The Fermi velocity and density of states near the Fermi level of crystals of two elements from calculation

Listed in the table are the Fermi velocity and density of states near the Fermi level of 20 crystals of two elements, computed with LDA (VWN) using the FLEUR code. Keep in mind that a different method, PBEsol, was used to relax the crystal structures before these calculations were done. The mean atomic mass, by contrast, is not a result of the calculations. It can be found from the formula.

| crystal | mean Fermi velocity (×10⁵ m/s) | DOS within 0.2 eV of the Fermi level (states/eV per atom) | mean atomic mass (u) |
|---|---|---|---|
| NbIr3 (Cu3Au type) | 6.13 | 0.393 | 167.39 |
| Ta3Nb (P4/mmm) | 5.20 | 1.381 | 158.94 |
| AlHg3 (I4/mmm) | 12.34 | 0.330 | 157.19 |
| DyAs (rock salt) | 0.25 | 7.531 | 118.71 |
| Co2Ir (CdI2 type) | 3.15 | 1.365 | 103.36 |
| TeSe (P4/mmm) | 14.69 | 0.528 | 103.29 |
| YAg (CsCl type) | 5.41 | 0.658 | 98.39 |
| CrSb (NiAs type) | 4.14 | 0.639 | 86.88 |
| YSe (rock salt) | 8.49 | 0.494 | 83.94 |
| CoRu (P4/mmm) | 3.93 | 1.456 | 80.00 |
| TiAg (CsCl type) | 2.52 | 1.270 | 77.87 |
| ZrCu (CsCl type) | 3.10 | 1.341 | 77.39 |
| CoNi (CsCl type) | 2.11 | 1.834 | 58.81 |
| Ti3Zn (Pmm2) | 1.53 | 1.063 | 52.25 |
| SiGe (NiAs type) | 11.69 | 0.348 | 50.36 |
| LiCu2 (P6/mmm) | 9.90 | 0.278 | 44.68 |
| ScS (rock salt) | 7.44 | 0.511 | 38.51 |
| NiSi2 (fluorite) | 6.78 | 0.295 | 38.29 |
| Li3Cd (Fm-3m) | 7.70 | 0.455 | 33.31 |
| ScB2 (P6/mmm) | 5.98 | 0.310 | 22.19 |

The Fermi velocity runs against the density of states near the Fermi level here. In most pairs of crystals, the one with the higher density of states near the Fermi level has the lower Fermi velocity. TeSe and NiSi2 are an example that does not fit. Although the density of states near the Fermi level of TeSe is higher (0.528 states/eV per atom, versus 0.295 states/eV per atom for NiSi2), its Fermi velocity is higher (14.69 ×10⁵ m/s, versus 6.78 ×10⁵ m/s). The Fermi velocity ranges from 0.25 ×10⁵ m/s for DyAs up to 14.69 ×10⁵ m/s for TeSe.